Silicon vacancies compared by defect formation energy, density of states near the Fermi level and maximum shift of a host atom

Below are the defect formation energy, density of states near the Fermi level and maximum shift of a host atom of 10 silicon vacancies. They come from r2SCAN calculations in VASP.

```
crystal,crystal structure,defect,defect formation energy (eV),DOS within 0.4 eV of the Fermi level (states/eV per atom),max. shift of a host atom (Å)
TaSi4C5,P3m1,"Si vacancy (site 2 of 4), cell of 39 atoms",5.347,0.2,0.19
W2MoSi6,Fmmm,"Si vacancy (next to 1 Mo, 5 Si and 4 W), cell of 26 atoms",2.848,0.3,0.11
LaIrSi3,I4mm,"Si vacancy (4-fold site), cell of 24 atoms",2.148,0.3,0.09
TiTaSi4,F222,"Si vacancy (14-fold site), cell of 35 atoms",2.123,0.3,0.13
SiGeSn,P3m1,"Si vacancy (next to 3 Ge and 1 Sn), cell of 23 atoms",1.943,0.1,0.52
HfTiNb2Si4,R3m,"Si vacancy (next to 3 Hf and 3 Ti), cell of 31 atoms",1.919,0.6,0.07
Ti5V3Si8,Cmmm,"Si vacancy (next to 4 Si, 6 Ti and 2 V), cell of 31 atoms",1.909,0.7,0.09
Si2GeSnC2,P3m1,"Si vacancy (4-fold site), cell of 23 atoms",1.396,0.2,0.35
Si3Sn,P-6m2,"Si vacancy (next to 1 Si and 3 Sn), cell of 31 atoms",1.391,0.2,0.40
Si4GeC3,Pm,"Si vacancy (site 4 of 8), cell of 31 atoms",0.918,0.1,0.40
```

The Si vacancy in SiGeSn has the largest maximum shift of a host atom, 0.52 Å. The Si vacancy in HfTiNb2Si4 has the smallest maximum shift of a host atom, 0.07 Å. The maximum shift of a host atom largely runs against the density of states near the Fermi level. Crystals with a higher density of states near the Fermi level mostly show a smaller maximum shift of a host atom.

An exception is the Si vacancy in Ti5V3Si8. Its density of states near the Fermi level of 0.7 states/eV per atom is higher than the 0.6 states/eV per atom of the Si vacancy in HfTiNb2Si4. Its maximum shift of a host atom of 0.09 Å is larger than the 0.07 Å of the Si vacancy in HfTiNb2Si4. The 3 crystals that contain germanium have a mean maximum shift of a host atom of 0.42 Å. The others have a mean of 0.15 Å.